We calculated the Poisson's ratio, shear modulus, density and elastic constant C11 of 14 crystals of space group P3m1 that contain sulfur with MACE-MPA-0+D3(BJ). The calculations were run in MACE 0.3.16. The results are in the table.

| crystal | Poisson's ratio | shear modulus (GPa) | density (g/cm³) | C11 (GPa) |
|---|---|---|---|---|
| Zr2Hf3Se7S3 | 0.200 | 24.22 | 6.435 | 121 |
| ZrSeS | 0.237 | 22.56 | 4.794 | 127 |
| Sn5SeS9 | 0.249 | 24.50 | 4.707 | 134 |
| W2Mo2SeS7 | 0.255 | 40.99 | 6.592 | 266 |
| Sn2SeS3 | 0.255 | 22.16 | 4.894 | 122 |
| Al4In4Te2Se3S3 | 0.274 | 16.19 | 4.348 | 64 |
| AlIn7Te2Se3S3 | 0.277 | 13.75 | 5.018 | 61 |
| Zr5SeS9 | 0.279 | 23.46 | 4.079 | 149 |
| Al2CS | 0.286 | 54.70 | 2.674 | 240 |
| Ge2SeS3 | 0.296 | 22.46 | 4.340 | 141 |
| GaIn3Te2SeS | 0.300 | 11.45 | 5.330 | 52 |
| ZrTiSe2S2 | 0.301 | 20.19 | 4.632 | 130 |
| Mg2Zn3HgS6 | 0.351 | 21.96 | 4.107 | 97 |
| MgZnCdS3 | 0.365 | 18.76 | 3.698 | 94 |

In most cases, a higher elastic constant C11 goes with a higher shear modulus. There may be exceptions. Compare Ge2SeS3 with Zr2Hf3Se7S3. The elastic constant C11 is higher for Ge2SeS3 (141 GPa) than for Zr2Hf3Se7S3 (121 GPa). But the shear modulus of Ge2SeS3 (22.46 GPa) is lower than that of Zr2Hf3Se7S3 (24.22 GPa).

The same happens with Zr5SeS9 and Sn5SeS9. Zr5SeS9 has a higher elastic constant C11 than Sn5SeS9, 149 GPa compared with 134 GPa. Its shear modulus is lower, though: 23.46 GPa compared with 24.50 GPa. In the table, the shear modulus ranges from 11.45 GPa for GaIn3Te2SeS to 54.70 GPa for Al2CS. So Al2CS has the highest shear modulus and GaIn3Te2SeS the lowest shear modulus. The mean shear modulus is 13.80 GPa for the 3 crystals that contain indium. It is 26.91 GPa for the other crystals. Some of these crystals exist only on paper. The calculations do not show whether all of them can be made.